## Films that contain arsenic: band gap and mean nearest-neighbour distance

The band gap and mean nearest-neighbour distance of 7 films that contain arsenic were computed at the PBE level with GPAW. The table below collects the results.

```
crystal,crystal structure,film,band gap (eV),mean nearest-neighbour distance (Å)
Mn2As(001),P4/nmm,6.3 Å,0.000,2.5400
NiSnAs2(11-20),R3m,8.0 Å,0.000,2.4548
BaPd2As2(100),I4/mmm,4.5 Å,0.000,2.6324
Ga3SbAs2(11-20),P3m1,6.3 Å,0.303,2.5219
AlGa2SbAs2(100),I-4m2,8.4 Å,0.818,2.5116
Al3AsP2(010),Imm2,17.6 Å,1.004,2.3851
Ga3As2P(11-20),P3m1,3.9 Å,1.748,2.3911
```

Of all entries, the mean nearest-neighbour distance of BaPd2As2(100) was largest (2.6324 Å), and that of Al3AsP2(010) was smallest (2.3851 Å). As a tendency, the band gap was smaller for crystals with a larger mean nearest-neighbour distance.

Against this tendency, the band gap of Ga3SbAs2(11-20) (0.303 eV) was larger than that of NiSnAs2(11-20) (0.000 eV), even though its mean nearest-neighbour distance was larger (2.5219 Å against 2.4548 Å). The mean nearest-neighbour distance of Al3AsP2(010) (2.3851 Å) was close to that of Ga3As2P(11-20) (2.3911 Å). Their band gap, however, was clearly different, at 1.004 eV and 1.748 eV.